**Calculated densities of states near the Fermi level of crystals of space group Imm2 that contain nitrogen**

This table covers 8 crystals of space group Imm2 that contain nitrogen. The columns give densities of states near the Fermi level, calculated with PBE in Quantum ESPRESSO 7.5. The mean atomic mass follows directly from the formula. It was not calculated.

```
crystal    mean atomic mass (u)  DOS within 0.2 eV of the Fermi level (states/eV per atom)
TaWN2                     98.20                                                      0.365
ZrHf3N4                   85.34                                                      0.252
HfTaNbN3                  82.39                                                      0.301
HfTiTaN3                  74.89                                                      0.372
ZrHf3TiN5                 74.46                                                      0.348
ZrHfRu3N5                 64.30                                                      0.492
TiMo3CN                   60.29                                                      0.506
HfTiVN3                   53.22                                                      0.523
```

The density of states near the Fermi level is highest for HfTiVN3 (0.523 states/eV per atom) and lowest for ZrHf3N4 (0.252 states/eV per atom). Sorted by mean atomic mass, the crystals show a mostly falling density of states near the Fermi level. A crystal with a higher mean atomic mass usually has a lower density of states near the Fermi level. Compare TaWN2 and HfTaNbN3. For TaWN2, the mean atomic mass is 98.20 u, for HfTaNbN3 it is 82.39 u. So the mean atomic mass of TaWN2 is higher. But the density of states near the Fermi level of TaWN2, 0.365 states/eV per atom, is higher than that of HfTaNbN3, 0.301 states/eV per atom.